### Computed effective electron mass, effective hole mass and band gap for selected crystals that contain magnesium

The values in the table were not taken from experiment but calculated with mBJ in VASP: they gave the effective electron mass, effective hole mass and band gap of 15 crystals that contain magnesium. We took the crystal structures as previously relaxed with PBE. We obtained the mean atomic mass from the formula of each crystal, not from the calculations.

| crystal | mean atomic mass (u) | electron mass (mₑ) | hole mass (mₑ) | band gap (eV) |
|---|---|---|---|---|
| MgZnSnO4 (Pmc2_1) | 38.9 | 0.375 | 4.9 | 3.548 |
| MgBeO2 (P3m1) | 16.3 | 0.677 | 3.2 | 5.934 |
| MgSiO3 (Ibam) | 20.1 | 0.562 | 2.9 | 7.202 |
| Mg2GeSnO6 (R3) | 33.6 | 0.412 | 2.3 | 4.690 |
| Mg2SiGeN4 (Pc) | 25.7 | 0.351 | 2.1 | 4.534 |
| Mg2TiGeO6 (R3) | 26.5 | 2.442 | 2.0 | 4.403 |
| LiMg6AlO8 (P4/mmm) | 19.2 | 0.453 | 1.7 | 5.387 |
| Mg4Zn3O7 (R3m) | 29.0 | 0.458 | 1.6 | 4.007 |
| MgZn6O7 (Imm2) | 37.8 | 0.353 | 1.1 | 2.708 |
| Mg5TeSe2S2 (I-4m2) | 47.1 | 0.295 | 0.8 | 3.032 |
| Y2Mg3As4 (P-43m) | 61.2 | 0.501 | 0.6 | 1.844 |
| Mg3Zn4CdSe8 (Pm) | 67.4 | 0.224 | 0.6 | 2.818 |
| Mg3Zn3Hg2Se4S4 (P1) | 69.6 | 0.248 | 0.6 | 2.224 |
| Mg2Zn3Te4Se (R3m) | 83.4 | 0.230 | 0.5 | 1.771 |
| MgSiP2 (I-42d) | 28.6 | 0.393 | 0.4 | 2.164 |

The table showed a tendency for the effective hole mass to be larger in crystals whose band gap was larger. One exception was LiMg6AlO8. Its band gap of 5.387 eV was larger than the 3.548 eV of MgZnSnO4, but its effective hole mass of 1.7 mₑ was smaller than the 4.9 mₑ of MgZnSnO4. The 8 crystals that contain oxygen had a mean band gap of 4.735 eV, against 2.627 eV for the rest. Of all entries, MgSiO3 had the largest band gap (7.202 eV) and Mg2Zn3Te4Se the smallest band gap (1.771 eV).